Using MACE-MPA-0+D3(BJ) in MACE, formation energy, density and mean nearest-neighbour distance were calculated for 8 crystals of space group P4/mmm, and the table gives the results. Mean atomic masses are taken from the formula and are not results of the calculations.

```
crystal     formation energy (eV/atom)  density (g/cm³)  mean atomic mass (u)  mean nearest-neighbour distance (Å)
Cs2BaPbI6                        -1.60             4.14                137.18                                3.456
Cs2BaPbBr6                       -1.89             3.97                108.98                                3.255
Cs2BaPbCl6                       -2.09             3.43                 82.30                                3.119
Ce3HfO8                          -3.66             7.94                 60.57                                2.296
SrZr2PbO6                        -3.01             6.52                 57.33                                2.259
Sr2HfSnO6                        -3.05             6.86                 56.84                                2.211
SrCaSn2O6                        -2.41             5.70                 46.11                                2.195
SrCaTi2O6                        -3.35             4.50                 31.94                                2.105
```

A tendency is clear: where the density is higher, the formation energy is mostly lower. Compare Cs2BaPbI6 with Cs2BaPbCl6: Cs2BaPbI6 has the higher density, 4.14 g/cm³ against 3.43 g/cm³, and still its formation energy (-1.60 eV/atom) is higher than that of Cs2BaPbCl6 (-2.09 eV/atom). Likewise, SrZr2PbO6 has a higher density than SrCaTi2O6 (6.52 g/cm³ vs. 4.50 g/cm³), and still the formation energy of SrZr2PbO6, -3.01 eV/atom, is higher than that of SrCaTi2O6, -3.35 eV/atom.